### Table of minimum direct gap and ionisation energy for films that contain chlorine

The table lists the minimum direct gap and ionisation energy of 10 films that contain chlorine, calculated with LDA in GPAW 26.7.0. Atomic positions and cell parameters were taken from earlier relaxations with r2SCAN.

```
crystal	crystal structure	film	minimum direct gap (eV)	ionisation energy (eV)
YH2Cl(11-20)	P6/mmm	15.2 Å	0.64	4.68
Cd2PCl(11-20)	P3m1	8.6 Å	0.74	5.54
InCl(100)	Cmcm	8.6 Å	1.74	5.49
AgCl(001)	rock salt	10.9 Å	2.02	5.85
ZrBN2Cl(100)	I-4m2	7.8 Å	2.37	6.70
CdCl2(001)	Pnnm	5.8 Å	2.40	7.51
PbCl2(010)	Pnma	9.0 Å	3.35	7.30
CaCl2(001)	Pnnm	10.3 Å	4.85	6.95
KClO3(11-20)	R3m	17.1 Å	5.21	6.47
CsClO4(001)	F-43m	12.1 Å	5.44	7.27
```

Among the listed crystals, the ionisation energy is highest for CdCl2(001) (7.51 eV) and lowest for YH2Cl(11-20) (4.68 eV). Crystals with a larger minimum direct gap tend to have a higher ionisation energy, although not without exception. KClO3(11-20) and CdCl2(001) do not follow this trend. KClO3(11-20) has the larger minimum direct gap (5.21 eV against 2.40 eV), but its ionisation energy is lower (6.47 eV against 7.51 eV).